# Crystals of two elements: density and volume per atom

Using vdW-DF in SIESTA 5.4.2, we calculated the density and volume per atom of 6 crystals of two elements, and the results are listed below. The column for mean atomic mass is taken from the formula of each crystal, not from the calculations.

| crystal | density (g/cm³) | volume per atom (Å³) | mean atomic mass (u) |
|---|---|---|---|
| YN (rock salt) | 5.6 | 15.2 | 51.46 |
| BaC2 (R-3m) | 4.3 | 20.8 | 53.78 |
| CdO (rock salt) | 8.5 | 12.5 | 64.20 |
| HfS2 (CdI2 type) | 5.6 | 23.9 | 80.87 |
| TaN (WC type) | 14.3 | 11.3 | 97.48 |
| WC (rock salt) | 14.7 | 11.1 | 97.93 |

For volume per atom, the extremes are HfS2 (23.9 Å³), with the largest value, and WC (11.1 Å³), with the smallest value. Crystals with a larger volume per atom tend to have a lower density, though there are exceptions. Exceptions exist. Take HfS2: its volume per atom, 23.9 Å³, is larger than that of BaC2, 20.8 Å³. Yet its density, 5.6 g/cm³, is higher than that of BaC2, 4.3 g/cm³. HfS2 is the denser of the two even though its volume per atom is larger. The reason is the atomic mass: its atoms average 80.87 u, against 53.78 u for BaC2. Since density is mean atomic mass over volume per atom, the heavier atoms more than make up for the extra room.